## Crystals of space group R32: formation energy and mean nearest-neighbour distance

The table below contains 6 crystals of space group R32. For each of them it gives the formation energy and mean nearest-neighbour distance, which were calculated with PBE using VASP 6.6.1.

\begin{tabular}{lrr}
\hline
crystal & formation energy (eV/atom) & mean nearest-neighbour distance (Å) \\
\hline
LiFeC2O6 & -1.4271 & 1.47 \\
ZrCdO3 & -2.4279 & 2.14 \\
Zr3O & -1.4068 & 2.27 \\
Ba2Au3Bi3O8 & -1.0024 & 2.34 \\
Ta3P2C & -0.5270 & 2.43 \\
Au5Bi & 0.0391 & 2.91 \\
\hline
\end{tabular}

In most cases, a crystal whose mean nearest-neighbour distance is larger also has a formation energy that is higher, although there are exceptions. Not every pair follows the trend. ZrCdO3, whose mean nearest-neighbour distance is larger than that of LiFeC2O6 (2.14 Å versus 1.47 Å), has a formation energy of −2.4279 eV/atom, which is lower than the −1.4271 eV/atom found for LiFeC2O6.